### The maximum shift of a host atom, maximum atomic spin moment and gap between filled and empty levels of boron vacancies as calculated

Listed here are the maximum shift of a host atom, maximum atomic spin moment and gap between filled and empty levels of 7 boron vacancies, each value calculated with PBEsol in Quantum ESPRESSO.

| crystal | crystal structure | defect | max. shift of a host atom (Å) | max. spin moment of an atom (μB) | gap between filled and empty levels (eV) |
|---|---|---|---|---|---|
| Mg2VBO6 | R3 | B vacancy, cell of 39 atoms | 0.57 | 0.551 | 0.6 |
| BAsO4 | I-4 | B vacancy, cell of 29 atoms | 0.24 | 0.554 | 0.3 |
| BN | – | B vacancy, sheet, cell of 31 atoms | 0.12 | 0.405 | 0.2 |
| LaBN2 | P-1 | B vacancy (site 1 of 3), cell of 23 atoms | 0.70 | 0.154 | 0.1 |
| AlB3N4 | Amm2 | B vacancy (site 1 of 2), cell of 47 atoms | 0.27 | 0.381 | 0.1 |
| AlGaB4N6 | Pm | B vacancy (site 3 of 4), cell of 23 atoms | 0.25 | 0.288 | 0.0 |
| AlBN2 | P3m1 | B vacancy (site 2 of 2), −2% biaxial strain in the (0001) plane, cell of 31 atoms | 0.28 | 0.203 | 0.0 |

The crystals the B vacancy in Mg2VBO6 and the B vacancy in BAsO4 have nearly the same maximum atomic spin moment (0.551 μB and 0.554 μB), but their gap between filled and empty levels differs clearly: 0.6 eV against 0.3 eV. In most pairs of crystals, the one with the larger maximum atomic spin moment also has the larger gap between filled and empty levels. I note the B vacancy in AlGaB4N6 and the B vacancy in LaBN2 as one departure from the rule. The maximum atomic spin moment of the B vacancy in AlGaB4N6 (0.288 μB) is larger than that of the B vacancy in LaBN2 (0.154 μB), and still its gap between filled and empty levels, 0.0 eV, is smaller than 0.1 eV.